## Table of mean nearest-neighbour distance and band gap for crystals that contain magnesium

For 15 crystals that contain magnesium, I calculated the mean nearest-neighbour distance and band gap with vdW-DF3-opt2 in Quantum ESPRESSO, and the results are in the table below. As for the mean atomic mass, that is taken from the formula rather than calculated.

```
crystal        structure  mean nearest-neighbour distance (Å)  band gap (eV)  mean atomic mass (u)
MgH6C2            P2_1/c                                1.230           3.47                     6
MgB2              P6/mmm                                2.011           0.00                    15
Mg2Si       antifluorite                                2.744           0.21                    26
MgMoO4            I4_1/a                                1.865           2.30                    31
Mg4ZnCdO6          P-3m1                                2.140           2.18                    31
Mg4ZnSnO6          P-3m1                                2.158           0.71                    31
Mg4ZnHgO6          P-3m1                                2.145           1.12                    38
MgZnGaAgS4           I-4                                2.350           1.71                    49
MgCu2SnS4            I-4                                2.340           0.23                    50
MgCu2SnS4          I-42m                                2.342           0.17                    50
MgSiAs2            I-42d                                2.442           1.21                    51
MgAl2Se4            R-3m                                2.410           1.02                    56
Y3MgO              Pm-3m                                2.598           0.00                    61
MgSc2Se4            R-3m                                2.547           1.45                    61
MgTe            wurtzite                                2.798           2.40                    76
```

The band gap and the mean nearest-neighbour distance don't seem to be related in any clear way here. Averaged over the 3 crystals that contain tin, the band gap comes to 0.37 eV. For the rest it is 1.42 eV.